The table below lists the lattice parameter a and elastic constant C11 of 7 crystals of space group P4/nmm that contain carbon, all calculated with MACE-MPA-0 in MACE.

```
crystal	a (Å)	C11 (GPa)
TiVC	3.07	438.85
NbMoC	3.19	471.68
NbVC	3.16	472.28
NbWC	3.19	487.28
HfTiC2	3.21	496.45
ZrNbCN	3.20	508.19
HfTaC2	3.22	632.34
```

- Crystals with a higher elastic constant C11 mostly have a larger lattice parameter a as well, though not in every case.
- This does not hold for NbVC and NbMoC, though: the elastic constant C11 of NbVC is higher (472.28 GPa compared with 471.68 GPa), yet its lattice parameter a is smaller than that of NbMoC (3.16 Å compared with 3.19 Å).
- The lattice parameter a runs from 3.07 Å for TiVC up to 3.22 Å for HfTaC2.